Computed formation energy, volume per atom, maximum zone-centre phonon frequency without LO shift and minimum optical phonon frequency, crystals that contain aluminium

Calculated values of formation energy, volume per atom, maximum zone-centre phonon frequency without LO shift and minimum optical phonon frequency follow for 13 crystals that contain aluminium. Method: LDA. Program: VASP.

| crystal | structure | formation energy (eV/atom) | volume per atom (Å³) | max. phonon at Γ, no LO shift (cm⁻¹) | min. optical phonon at Γ (cm⁻¹) |
|---|---|---|---|---|---|
| AlPbTe3 | P-31m | -0.119 | 30.2 | 257.01 | -35.0 |
| MnCrAl2 | Heusler | -0.041 | 12.5 | 350.30 | 223.2 |
| Al3Sb2As | I-4m2 | -0.220 | 26.6 | 353.94 | 59.9 |
| VAlOs2 | Heusler | -0.460 | 13.2 | 357.43 | 197.8 |
| GaAlAs2 | R3m | -0.389 | 22.3 | 364.21 | 63.9 |
| AlIn4As2P3 | R3m | -0.253 | 24.8 | 376.72 | 34.6 |
| Al3AsP2 | I-4m2 | -0.554 | 20.9 | 441.16 | 102.9 |
| AlAgSeS | R3m | -0.575 | 22.3 | 518.87 | 43.0 |
| Ta2Al3Co | R-3m | -0.420 | 14.1 | 557.49 | 102.7 |
| ScAlN2 | P4/mmm | -1.792 | 9.7 | 647.07 | 196.6 |
| AlAuO2 | R-3m | -2.245 | 10.8 | 718.12 | 123.1 |
| InAlN2 | P3m1 | -0.856 | 12.6 | 722.76 | 144.6 |
| Ca2TaAlO6 | P4/mmm | -3.418 | 11.3 | 845.67 | -126.1 |

Broadly, as the formation energy rises here, the maximum zone-centre phonon frequency without LO shift falls. AlIn4As2P3 goes against this. Its formation energy is higher than that of VAlOs2 (-0.253 eV/atom against -0.460 eV/atom), yet its maximum zone-centre phonon frequency without LO shift is higher (376.72 cm⁻¹ against 357.43 cm⁻¹). The lowest formation energy is that of Ca2TaAlO6, -3.418 eV/atom. The highest is that of MnCrAl2, -0.041 eV/atom. Any negative value among the phonon frequencies marks an imaginary mode, and so an unstable structure in this form.